Calculated elastic constant C33, shear modulus, elastic constant C44 and elastic constant C11 for crystals of space group P4mm

This section reports calculated values of the elastic constant C33, shear modulus, elastic constant C44 and elastic constant C11 for 7 crystals of space group P4mm. All calculations were carried out in the unnamed code at the PBEsol level.

| crystal | C33 (GPa) | shear modulus (GPa) | C44 (GPa) | C11 (GPa) |
|---|---|---|---|---|
| Th2PIO2 | 49.70 | 42.9 | 33.32 | 169.3 |
| Th2AsIO2 | 36.23 | 45.7 | 45.20 | 162.5 |
| Zn2Ni2SbAs | 214.48 | 48.0 | 57.44 | 169.2 |
| Th2BiIO2 | 68.97 | 48.4 | 63.20 | 146.0 |
| Th2SbIO2 | 88.08 | 54.7 | 66.74 | 156.9 |
| AlNiRuMo | 290.99 | 109.8 | 149.22 | 371.9 |
| AlCoCuRu | 271.81 | 83.6 | 151.14 | 238.6 |

Ordering the crystals by shear modulus shows that the elastic constant C44 mostly follows. Those with a higher shear modulus usually have a higher elastic constant C44. Against this tendency, AlNiRuMo has a higher shear modulus than AlCoCuRu (109.8 GPa and 83.6 GPa) but a lower elastic constant C44 (149.22 GPa and 151.14 GPa).

It should be kept in mind that not every crystal considered here is known to be synthesisable. Some exist only as calculated structures.